The table lists the heat capacity at 300 K, Grüneisen parameter and transverse speed of sound of 10 crystals of space group I-42d, calculated with PBEsol in VASP.

```
crystal  isobaric heat capacity at 300 K (J/(K·mol of atoms))  Grüneisen parameter at 300 K  transverse speed of sound (km/s)
CuBTe2                                                     22                         1.095                              2.63
InCuTe2                                                    24                         0.868                              1.85
GaAgTe2                                                    24                         0.732                              1.73
LiGaS2                                                     22                         0.698                              2.69
Ga2AsP                                                     23                         0.681                              3.17
CdSiAs2                                                    23                         0.598                              2.52
AlAgS2                                                     22                         0.562                              2.30
In2AsP                                                     23                         0.544                              2.37
LiInTe2                                                    24                         0.497                              1.46
Al2AsP                                                     21                         0.431                              3.72
```

The transverse speed of sound ranged from 1.46 km/s for LiInTe2 to 3.72 km/s for Al2AsP. As a tendency, crystals with a higher heat capacity at 300 K showed a lower transverse speed of sound. A counterexample was Ga2AsP compared with AlAgS2. Its heat capacity at 300 K of 23 J/(K·mol of atoms) exceeded the 22 J/(K·mol of atoms) of AlAgS2, but its transverse speed of sound of 3.17 km/s was higher than the 2.30 km/s of AlAgS2.